### Computed degree of spin polarisation near the Fermi level, Fermi velocity and net spin moment per atom across crystals that contain silicon

Using Quantum ESPRESSO and LDA, we calculated the degree of spin polarisation near the Fermi level, Fermi velocity and net spin moment per atom of 8 crystals that contain silicon, and the table that follows lists them for each crystal.

```
crystal     structure  degree of spin polarisation (%)  mean Fermi velocity (×10⁵ m/s)  net moment per atom (μB)
FeCo2Si       Heusler                            63.16                             2.3                       1.3
NiMoSi   half-Heusler                             8.81                             2.0                       0.4
HfCoSi   half-Heusler                             9.17                             1.6                       0.1
MnFe2Si       Heusler                            95.20                             1.4                       0.7
HfTiSi   half-Heusler                             8.24                             2.0                       0.4
MnCo2Si       Heusler                            63.58                             4.6                       1.2
VNiSi    half-Heusler                            67.50                             1.5                       0.3
MnSiSb2          P3m1                            44.56                             3.6                       0.8
```

Crystals with a higher Fermi velocity tend to have a larger net spin moment per atom as well. You can see an exception in HfCoSi and MnFe2Si: HfCoSi has the higher Fermi velocity of the two, 1.6 ×10⁵ m/s compared with 1.4 ×10⁵ m/s, and still its net spin moment per atom (0.1 μB) is smaller than that of MnFe2Si (0.7 μB). The Fermi velocity is highest for MnCo2Si, at 4.6 ×10⁵ m/s, and lowest for MnFe2Si, at 1.4 ×10⁵ m/s.